The table below lists the minimum direct gap, density and mean nearest-neighbour distance of 12 crystals that contain mercury, which I calculated with PBE in GPAW. Mean atomic mass is taken from the formula and is not an output of the runs.

| crystal | minimum direct gap (eV) | mean atomic mass (u) | density (g/cm³) | mean nearest-neighbour distance (Å) |
|---|---|---|---|---|
| Mg3HgF8 (Pmmm) | 3.139 | 35.46 | 4.496 | 2.0441 |
| Hg3WPb3Sb2O14 (P321) | 1.840 | 81.51 | 7.243 | 2.0115 |
| HgS (P3_221) | 1.683 | 116.33 | 7.098 | 2.3910 |
| CdHg5Se6 (C2) | 0.857 | 132.43 | 7.694 | 2.5505 |
| MgCdHg2S4 (Pmm2) | 0.689 | 83.27 | 5.384 | 2.5246 |
| Al2In2CdHgO8 (Pm) | 0.577 | 51.76 | 6.719 | 2.0194 |
| KHgBr3 (R3c) | 0.477 | 95.88 | 4.630 | 2.8947 |
| Zn3HgTe4 (P3m1) | 0.329 | 113.39 | 6.067 | 2.6949 |
| MgCdHg2Te4 (Pmm2) | 0.270 | 131.04 | 6.064 | 2.8419 |
| Cu6Hg3As4S12 (R3) | 0.268 | 66.70 | 5.210 | 2.3437 |
| HgPbS2 (I4/mcm) | 0.218 | 117.98 | 8.323 | 2.7729 |
| Zn2Hg2SeS3 (P3m1) | 0.184 | 88.39 | 6.048 | 2.4460 |

On the whole, the mean atomic mass is higher where the mean nearest-neighbour distance is larger. KHgBr3 and CdHg5Se6 go against this. KHgBr3 has the larger mean nearest-neighbour distance of the two, 2.8947 Å compared with 2.5505 Å, but its mean atomic mass, 95.88 u, is lower than the 132.43 u of CdHg5Se6. KHgBr3 has the largest mean nearest-neighbour distance in the table, 2.8947 Å, and Hg3WPb3Sb2O14 has the smallest mean nearest-neighbour distance, 2.0115 Å. CdHg5Se6 and MgCdHg2S4 have nearly the same mean nearest-neighbour distance (2.5505 Å and 2.5246 Å) but clearly different mean atomic masses: 132.43 u and 83.27 u.

PBE usually gives volumes slightly larger than measured, so the densities here are likely slightly too low. These calculations do not tell me whether all of these crystals can be made. Some of them exist only on paper.